Listed below are 7 crystals of space group Cm that contain phosphorus, each with its density, electronic permittivity, band gap and lattice parameter c as calculated with PBE in the unnamed plane-wave code.

| crystal | density (g/cm³) | electronic relative permittivity | band gap (eV) | c (Å) |
|---|---|---|---|---|
| AlGa3B2P6 | 3.51 | 10.4 | 0.893 | 6.3744 |
| Al2Ga2AsP3 | 3.48 | 9.9 | 1.423 | 6.8141 |
| Al2Ga3BP6 | 3.33 | 10.0 | 1.224 | 6.5270 |
| Al2GaB3P6 | 2.93 | 9.9 | 0.566 | 6.3003 |
| AlBP2 | 2.61 | 9.8 | 1.228 | 5.8157 |
| K4Na2Al2As3P | 2.58 | 6.5 | 1.130 | 6.7755 |
| K4Na2Al2AsP3 | 2.23 | 6.1 | 1.369 | 6.7018 |

Across the table, the electronic permittivity is highest for AlGa3B2P6 (10.4) and lowest for K4Na2Al2AsP3 (6.1). A higher electronic permittivity is, for the most part, accompanied by a higher density. For Al2Ga3BP6, the electronic permittivity of 10.0 exceeds the 9.9 of Al2Ga2AsP3, yet its density is lower, 3.33 g/cm³ against 3.48 g/cm³, contrary to the trend. For Al2Ga2AsP3 and AlBP2, the electronic permittivity is close (9.9 and 9.8), whereas the density is not (3.48 g/cm³ and 2.61 g/cm³). Averaged over the 4 crystals that contain gallium, the electronic permittivity comes to 10.1, while the others average 7.5. As a rule, PBE gives band gaps that are smaller than measured ones.